**Worked example: minimum optical phonon frequency, lattice parameter c and Young's modulus of crystals of the WC type**

The table below lists the minimum optical phonon frequency, lattice parameter c and Young's modulus of 16 crystals of the WC type, all calculated with PET-MAD-S 1.6 in UPET 0.3.1.

| crystal | min. optical phonon at Γ (cm⁻¹) | c (Å) | Young's modulus (GPa) |
|---|---|---|---|
| SrLa | 44.46 | 6.52 | 23 |
| TaP | 345.32 | 3.32 | 273 |
| AuRu | 85.41 | 4.58 | 109 |
| VN | 576.09 | 2.64 | 604 |
| NbN | 498.62 | 2.88 | 466 |
| LuMg | 106.69 | 5.47 | 38 |
| CuIr | 111.53 | 4.26 | 245 |
| TaC | 429.76 | 2.85 | 306 |
| AlAg | 116.45 | 4.47 | 79 |
| MoN | 301.44 | 2.85 | 298 |
| WN | 397.51 | 2.88 | 356 |
| TaN | 497.00 | 2.87 | 519 |
| NbP | 346.01 | 3.35 | 277 |
| MoP | 342.44 | 3.20 | 333 |
| WP | 327.31 | 3.19 | 334 |
| CrN | 387.79 | 2.59 | 397 |

Reading down the Young's modulus column, VN has the highest value at 604 GPa, and SrLa has the lowest at 23 GPa. In most rows, the Young's modulus is higher when the minimum optical phonon frequency is higher. This is a tendency rather than a strict rule. An exception appears with NbP and WP. Although NbP has the higher minimum optical phonon frequency (346.01 cm⁻¹ against 327.31 cm⁻¹), its Young's modulus of 277 GPa is lower than the 334 GPa of WP. Among the crystals, 6 contain nitrogen. Their Young's modulus averages 440 GPa, and that of the other crystals averages 202 GPa. The series VN 604 GPa, NbN 466 GPa, TaN 519 GPa changes only one element, moving down a group, but the Young's modulus neither rises nor falls throughout.